### Computed elastic constant C11, formation energy and lattice parameter a of crystals of the Cu3Au type

Using VASP 6.6.1 with optB88-vdW, we calculated the elastic constant C11, formation energy and lattice parameter a of 10 crystals of the Cu3Au type, and the results are collected in the table. Only the formula is needed for the mean atomic mass, so it is not a result of the calculations.

| crystal | mean atomic mass (u) | C11 (GPa) | formation energy (eV/atom) | a (Å) |
|---|---|---|---|---|
| YPb3 | 178 | 57 | -0.3075 | 4.879 |
| YSn3 | 111 | 69 | -0.4469 | 4.723 |
| YIn3 | 108 | 85 | -0.4388 | 4.642 |
| YGa3 | 75 | 114 | -0.5404 | 4.277 |
| YAl3 | 42 | 146 | -0.4682 | 4.267 |
| AgAu3 | 175 | 149 | -0.0525 | 4.147 |
| CuAu3 | 164 | 165 | -0.0274 | 4.048 |
| TiCu3 | 60 | 135 | 0.1096 | 3.777 |
| Fe3As | 61 | 152 | 0.0537 | 3.686 |
| TiNi3 | 56 | 287 | -0.4924 | 3.600 |

Sorting by elastic constant C11 shows a tendency: the higher the elastic constant C11, the smaller the lattice parameter a, with some departures. Consider AgAu3 and TiCu3. Although the elastic constant C11 of AgAu3 is higher (149 GPa against 135 GPa), its lattice parameter a is larger: 4.147 Å against 3.777 Å. Among all entries, TiNi3 shows the highest elastic constant C11 (287 GPa) and YPb3 the lowest (57 GPa). For YAl3 146 GPa, YGa3 114 GPa, YIn3 85 GPa, where one element moves down its group, the elastic constant C11 goes down at every step.